This table covers 10 crystals of space group Pm that contain sulfur. Their minimum direct gaps were calculated in VASP at the r2SCAN level. Structural relaxation was done separately, with PBEsol. The mean atomic mass column is taken from the formulas rather than computed.

```
crystal	minimum direct gap (eV)	mean atomic mass (u)
SbAsTe2S	0.28	97
InSbTe2S	0.68	105
Cd6Te3Se2S	0.94	104
Mg2Zn2Te3S	1.06	74
Rb2Se2SN2O3	1.36	44
Zn6Te3Se2S	1.50	80
K2S2ClO4F	2.08	26
Zn3CdS4	2.35	55
Pb2SeSO6	3.46	62
Li2SeC2SN2	4.53	22
```

Across the table, mean atomic mass and minimum direct gap mostly move in opposite directions, a higher mean atomic mass usually meaning a smaller minimum direct gap. Compare Pb2SeSO6 and Rb2Se2SN2O3: Pb2SeSO6 has the higher mean atomic mass, 62 u against 44 u, yet its minimum direct gap of 3.46 eV is larger than the 1.36 eV found for Rb2Se2SN2O3. In this set, the minimum direct gap is largest for Li2SeC2SN2 (4.53 eV) and smallest for SbAsTe2S (0.28 eV).